# Calculated net spin moments per atom of crystals that contain titanium

For 8 crystals that contain titanium, the net spin moments per atom were calculated with PBE. The calculations were run in CP2K, and the results are collected in the table. Prior to these calculations, the structures were relaxed with LDA. The mean atomic mass column is obtained from the formula alone, not from the calculations.

| crystal | structure | mean atomic mass (u) | net moment per atom (μB) |
|---|---|---|---|
| Ti3V3C4 | P3m1 | 34.4 | 0.19 |
| ZrTiMn2O6 | R3 | 34.5 | 0.00 |
| Sr2TiMnO6 | P4/mmm | 37.4 | 0.30 |
| TiAlNi | Amm2 | 44.5 | 0.18 |
| Hf2TiVO8 | Pmmm | 48.6 | 0.08 |
| TiTa2VO8 | Cm | 49.1 | 0.21 |
| CsTiSeO | Pmm2 | 68.9 | 0.22 |
| TiVPb2S6 | Pmm2 | 70.6 | 0.10 |

For Sr2TiMnO6, a net spin moment per atom of 0.30 μB is calculated, which is the largest in the table. The smallest net spin moment per atom is that of ZrTiMn2O6, 0.00 μB. When the net spin moment per atom and the mean atomic mass are compared across the table, no consistent relation is found.